Calculations with PBE+D3(BJ), carried out in VASP, give the density and mean nearest-neighbour distance of the 13 crystals that contain sulfur listed below. Derived from the formula alone, the mean atomic mass is not a calculated result.

| crystal | structure | mean atomic mass (u) | density (g/cm³) | mean nearest-neighbour distance (Å) |
|---|---|---|---|---|
| CuSO4 | F-43m | 26.6 | 2.18 | 1.55 |
| GeS2 | Ibam | 45.6 | 3.00 | 2.24 |
| VMoS4 | P-3m1 | 45.9 | 4.52 | 2.37 |
| TiSeS | P-6m2 | 53.0 | 4.49 | 2.48 |
| Mo3SeS5 | Cm | 58.6 | 5.53 | 2.41 |
| V2W2SeS7 | Pm | 64.4 | 6.21 | 2.38 |
| VMoTeSeS2 | P3m1 | 69.6 | 6.09 | 2.45 |
| HfSnSeS3 | P3m1 | 78.7 | 5.77 | 2.58 |
| VW3Se2S6 | Imm2 | 79.4 | 7.44 | 2.40 |
| Mo4Se7S | Cm | 80.7 | 6.90 | 2.49 |
| ZrReTeS3 | P3m1 | 83.5 | 6.67 | 2.53 |
| Bi2S3 | C2/m | 102.8 | 6.56 | 2.68 |
| Hf3TaSe7S | Cm | 108.4 | 7.87 | 2.58 |

On the whole, a higher density goes with a higher mean atomic mass in this table. For VW3Se2S6 and Bi2S3 the tendency does not hold. With 7.44 g/cm³, the density of VW3Se2S6 is higher than the 6.56 g/cm³ of Bi2S3, yet its mean atomic mass, 79.4 u, is lower than 102.8 u. Although its atoms are heavier, Bi2S3 is the less dense of the two. The reason is that they take up more room, with a volume per atom of 26.03 Å³ against 17.71 Å³ for VW3Se2S6, and density is mean atomic mass divided by volume per atom. Taken on their own, the 8 crystals that contain selenium give a mean density of 6.29 g/cm³, against 4.59 g/cm³ for the rest.